Densities of states near the Fermi level of crystals that contain titanium

Below are 16 crystals that contain titanium. Their densities of states near the Fermi level were calculated with TPSS. The program was Quantum ESPRESSO. The crystal structures were relaxed beforehand with PBEsol. The mean atomic mass was not calculated. It is taken from the formula.

| crystal | structure | DOS within 0.2 eV of the Fermi level (states/eV per atom) | mean atomic mass (u) |
|---|---|---|---|
| TiCoRuMo | Pmmm | 1.227 | 76 |
| TiTaCo6 | P-6m2 | 1.027 | 73 |
| TiNb | Cmmm | 1.598 | 70 |
| TiTaN2 | P4/mmm | 0.444 | 64 |
| Ti3WSi4 | Pmmm | 0.532 | 55 |
| TiMoC | P3m1 | 0.564 | 52 |
| Ti4CdP4S | I4/mmm | 0.702 | 46 |
| ZrTiMoSi6 | P2 | 0.265 | 45 |
| Ti3NbSi4 | Pmmm | 0.574 | 44 |
| ZrTi3Si4 | Pmmm | 0.555 | 43 |
| TiNiSi2 | P4/mmm | 0.460 | 41 |
| Ti3VSi4 | Pmmm | 0.637 | 38 |
| TiSi | P6_3/mmc | 0.257 | 38 |
| TiSi | rock salt | 0.282 | 38 |
| Ti4Al2CN | P-3m1 | 0.436 | 34 |
| ScTi3C4 | Cmmm | 0.270 | 30 |

The mean atomic mass and the density of states near the Fermi level tend to rise together. There may be exceptions. The tendency does not hold for TiTaN2 and Ti3VSi4. The mean atomic mass of TiTaN2 is 64 u, that of Ti3VSi4 is 38 u. The density of states near the Fermi level of TiTaN2 is 0.444 states/eV per atom, that of Ti3VSi4 is 0.637 states/eV per atom, so it is lower for TiTaN2. Take the 8 crystals that contain silicon. Their densities of states near the Fermi level average 0.445 states/eV per atom. The remaining crystals average 0.783 states/eV per atom. The density of states near the Fermi level ranges from 0.257 states/eV per atom for TiSi (P6_3/mmc) to 1.598 states/eV per atom for TiNb.